**Table of maximum zone-centre phonon frequency without LO shift and mean nearest-neighbour distance for crystals of space group P4/mmm**

For 10 crystals of space group P4/mmm, the maximum zone-centre phonon frequency without LO shift and mean nearest-neighbour distance below were calculated with PBEsol in Quantum ESPRESSO 7.5. The column for mean atomic mass is derived from the formula alone.

| crystal | max. phonon at Γ, no LO shift (cm⁻¹) | mean nearest-neighbour distance (Å) | mean atomic mass (u) |
|---|---|---|---|
| Ti2CuRu | 322.8 | 2.629 | 65.1 |
| Al3NiCu2 | 370.9 | 2.515 | 44.5 |
| Sc3AlN4 | 742.7 | 2.119 | 27.2 |
| Cd2Rh | 228.1 | 2.709 | 109.2 |
| NiRuSi4 | 390.6 | 2.353 | 45.4 |
| CuRu | 261.1 | 2.536 | 82.3 |
| NiPt | 249.9 | 2.603 | 126.9 |
| Al2NiPt | 384.7 | 2.535 | 76.9 |
| ZrCrN2 | 567.9 | 2.177 | 42.8 |
| BaSrO2 | 284.4 | 2.668 | 64.2 |

Where the maximum zone-centre phonon frequency without LO shift is higher, the mean nearest-neighbour distance is mostly smaller. Compare Ti2CuRu and CuRu: the maximum zone-centre phonon frequency without LO shift is 322.8 cm⁻¹ against 261.1 cm⁻¹, the mean nearest-neighbour distance 2.629 Å against 2.536 Å, so Ti2CuRu combines a higher maximum zone-centre phonon frequency without LO shift with a mean nearest-neighbour distance that is larger. The tendency also fails for BaSrO2 and NiPt. Although the maximum zone-centre phonon frequency without LO shift of BaSrO2 is higher (284.4 cm⁻¹ against 249.9 cm⁻¹), its mean nearest-neighbour distance is larger (2.668 Å against 2.603 Å for NiPt). The maximum zone-centre phonon frequency without LO shift averages 499.4 cm⁻¹ over the 3 crystals that contain aluminium and 329.3 cm⁻¹ over all others.